# Mean nearest-neighbour distance and surface energy of films that contain indium

Here you find 15 films that contain indium, each with its mean nearest-neighbour distance and surface energy. These numbers come from PBEsol calculations run in the unnamed code.

| crystal | crystal structure | film | mean nearest-neighbour distance (Å) | surface energy (J/m²) |
|---|---|---|---|---|
| AlInCO(11-20) | P3m1 | 5.2 Å | 1.927 | 0.86 |
| InAu3Sb2(110) | I4/mmm | 5.6 Å | 2.735 | 0.54 |
| InSb(001) | Pa-3 | 4.0 Å | 2.784 | 0.31 |
| InCuSe2(11-20) | R3m | 6.1 Å | 2.412 | 0.38 |
| GaInN2(010) | Cm | 6.7 Å | 1.945 | 1.50 |
| InTlBi2(100) | Pmma | 4.8 Å | 3.229 | 0.31 |
| In2SbAs(11-20) | R3m | 4.5 Å | 2.664 | 0.38 |
| InPb4Te5(110) | I4/mmm | 12.8 Å | 3.039 | 0.22 |
| ScGaIn2N4(11-20) | R-3m | 6.4 Å | 2.057 | 1.77 |
| InCuO2(11-20) | P3m1 | 6.9 Å | 1.963 | 0.65 |
| GaIn2Sb3(11-20) | P3m1 | 4.5 Å | 2.698 | 0.38 |
| GaInAs2(11-20) | P3m1 | 6.2 Å | 2.505 | 0.53 |
| In2Ir(110) | antifluorite | 8.9 Å | 2.687 | 1.11 |
| InBiS2(100) | P2_1/m | 12.5 Å | 2.588 | 0.25 |
| GaIn3AsN3(11-20) | P3m1 | 7.1 Å | 2.106 | 0.56 |

The surface energy and the mean nearest-neighbour distance tend to move in opposite directions: where the surface energy is higher, the mean nearest-neighbour distance is usually smaller. This does not hold for InAu3Sb2(110) and InBiS2(100). The surface energy of InAu3Sb2(110) is higher (0.54 J/m² against 0.25 J/m²), but its mean nearest-neighbour distance of 2.735 Å is larger than the 2.588 Å of InBiS2(100).